## Calculated gap between filled and empty levels and maximum atomic spin moment for point defects in crystals that contain oxygen

This brief covers 15 point defects in crystals that contain oxygen. Their gap between filled and empty levels and maximum atomic spin moment were calculated with r2SCAN, run in the unnamed code.

| crystal | crystal structure | defect | gap between filled and empty levels (eV) | max. spin moment of an atom (μB) |
|---|---|---|---|---|
| ZrO2 | rutile | N-doped, cell of 24 atoms | 1.45 | 0.7 |
| MgZnCdO3 | P3m1 | Cd vacancy (site 1 of 2), cell of 35 atoms | 0.00 | 0.5 |
| TiO2 | C2/m | 6.25% N | 1.19 | 0.6 |
| Ta2O5 | Cmmm | 12.5% Pd | 0.00 | 0.3 |
| Ca2SnO4 | Pbam | Ga-doped, cell of 56 atoms | 0.00 | 0.1 |
| Li2ZrTeO6 | R3 | Te vacancy, cell of 39 atoms | 1.10 | 0.8 |
| La2O3 | P-3m1 | Eu-doped, cell of 45 atoms | 0.90 | 6.1 |
| HfSiO4 | I4_1/amd | 12.5% Re | 1.40 | 1.4 |
| YAlO3 | Pnma | 4.17% P | 1.08 | 0.4 |
| V2O5 | Pmmn | Ru-doped, cell of 28 atoms | 0.65 | 0.4 |
| Mg2BiSb3O12 | Cmm2 | Mg vacancy (site 1 of 2), cell of 35 atoms | 0.00 | 0.5 |
| Sr3Ti2O7 | I4/mmm | In-doped, cell of 48 atoms | 0.00 | 0.1 |
| HfO2 | P4_2/nmc | 25% W | 1.72 | 1.1 |
| ScTaO4 | P2/c | 25% Hf | 0.00 | 0.2 |
| CuPbAsO4 | P-1 | Cu-on-Pb antisite, cell of 28 atoms | 0.03 | 0.5 |

As a tendency, a larger maximum atomic spin moment goes with a larger gap between filled and empty levels. Eu-doped La2O3 and N-doped ZrO2 run against this: Eu-doped La2O3 has the larger maximum atomic spin moment (6.1 μB against 0.7 μB), yet its gap between filled and empty levels is smaller, 0.90 eV against 1.45 eV.